Films that contain silicon, calculated work function and surface energy

The table below lists the work function and surface energy of 12 films that contain silicon, calculated with PBE in GPAW.

```
crystal         crystal structure    film  work function (eV)  surface energy (J/m²)
TiCoSi(001)                  Pnma  13.8 Å                3.74                    2.7
HfCoNiSi2(100)              I-4m2   7.5 Å                4.43                    2.3
TiPtSi(001)                  Pnma   7.4 Å                4.23                    2.2
TiSiC2(11-20)                P3m1   4.8 Å                4.14                    2.1
CoNiSi2(100)                 P2_1   8.9 Å                4.94                    1.9
WSiGe(100)                   Cmmm   7.0 Å                4.37                    1.9
ZrSiC2(010)                Pmc2_1  12.5 Å                3.34                    1.8
NiPdSi2(010)               Pmc2_1  17.8 Å                4.29                    1.7
ScVSi2(100)                Pmn2_1   3.6 Å                4.15                    1.7
CaNi2Si2(100)              I4/mmm   8.0 Å                4.10                    1.3
HfSi(110)               NiAs type   9.7 Å                4.47                    1.3
PdSi(100)                  P4/nmm  13.6 Å                4.71                    1.1
```

No clear trend linked the work function to the surface energy in this set of crystals.